Overview of formation energy, mean nearest-neighbour distance and band gap in crystals that contain zinc

Each of the 17 crystals that contain zinc in the table was calculated with LDA in SIESTA, and the columns give the resulting formation energy, mean nearest-neighbour distance and band gap.

| crystal | structure | formation energy (eV/atom) | mean nearest-neighbour distance (Å) | band gap (eV) |
|---|---|---|---|---|
| ZnCN2 | R-3m | -0.228 | 1.4701 | 1.907 |
| ZnCuO2 | P3m1 | -1.238 | 1.9188 | 0.000 |
| MgZn3O4 | P3m1 | -2.081 | 1.9540 | 1.424 |
| MgZn2CdO4 | P3m1 | -1.909 | 1.9708 | 0.309 |
| ZnGa4CdO8 | F-43m | -2.079 | 1.9881 | 2.176 |
| ZnGeSn2O6 | R3 | -1.675 | 2.0654 | 0.825 |
| ZnSn3O4 | P-1 | -1.440 | 2.0861 | 0.781 |
| Zn5Hg3SeS7 | P3m1 | -0.620 | 2.3603 | 0.346 |
| Mg2Zn3TeS4 | R3m | -0.984 | 2.3639 | 0.200 |
| CdZnS2 | P-6m2 | -0.609 | 2.4229 | 0.329 |
| Zn2Ni3Sn2 | C2/m | -0.096 | 2.4244 | 0.000 |
| MnZnCdSe3 | Imm2 | -0.354 | 2.4925 | 0.274 |
| ZnS | NiAs type | -0.669 | 2.5083 | 0.344 |
| V3ZnCu3Pd | P4mm | -0.043 | 2.5233 | 0.000 |
| MgZnSbI | P3m1 | -0.296 | 2.6396 | 0.000 |
| Zn2PbSe3 | Immm | -0.390 | 2.6447 | 0.000 |
| Mg2ZnTeSe2 | Immm | -0.850 | 2.7107 | 0.000 |

Most crystals with a larger mean nearest-neighbour distance show a smaller band gap, although the pattern is not strict. ZnS has a larger mean nearest-neighbour distance than ZnCuO2 (2.5083 Å against 1.9188 Å), yet its band gap is larger: 0.344 eV against 0.000 eV. For the 6 crystals that contain oxygen, the mean band gap comes to 0.919 eV. The remaining crystals average 0.309 eV. MgZn2CdO4 and ZnGa4CdO8 have nearly the same mean nearest-neighbour distance, 1.9708 Å and 1.9881 Å, but clearly different band gap: 0.309 eV against 2.176 eV.

Whether each of these crystals can be made is not shown by calculations of this kind. Some of them exist only on paper.